Formation energy, Debye temperature and elastic constant C12 of crystals that contain titanium

The table below lists the formation energy, Debye temperature and elastic constant C12 of 11 crystals that contain titanium, calculated with PET-OMat-S in UPET 0.3.1.

```
crystal,structure,formation energy (eV/atom),elastic Debye temperature (K),C12 (GPa)
TiGeC2,P6_3mc,0.1991,546.46,104.4
TiCo6W,P4/mmm,-0.1815,500.88,60.4
TiGaRu2,P4/mmm,-0.5778,424.44,163.8
TiNbAsC,R3m,-0.6927,465.27,112.3
TiMn2Mo,Heusler,-0.2334,498.56,123.8
Ti2NbCN2,I4/mmm,-1.3040,760.75,200.5
TiTaAl3Co3,P-4m2,-0.2691,392.05,128.5
HfTiV2C2N2,P4/mmm,-0.9658,728.60,167.9
Ti2NiRuSi2,R-3m,-0.3656,370.33,132.4
TiTaW2,P4mm,-0.0187,259.10,162.7
TiCrC2,P4/mmm,-0.3294,818.23,163.9
```

There is a clear tendency in the table. Crystals whose elastic constant C12 is higher usually have a formation energy that is lower. One pair that goes against it is TiTaW2 (elastic constant C12 162.7 GPa, formation energy -0.0187 eV/atom) and TiNbAsC (elastic constant C12 112.3 GPa, formation energy -0.6927 eV/atom). TiTaW2 has the higher elastic constant C12, yet its formation energy is higher. Start with the extremes: the elastic constant C12 is highest for Ti2NbCN2, at 200.5 GPa, and lowest for TiCo6W, at 60.4 GPa.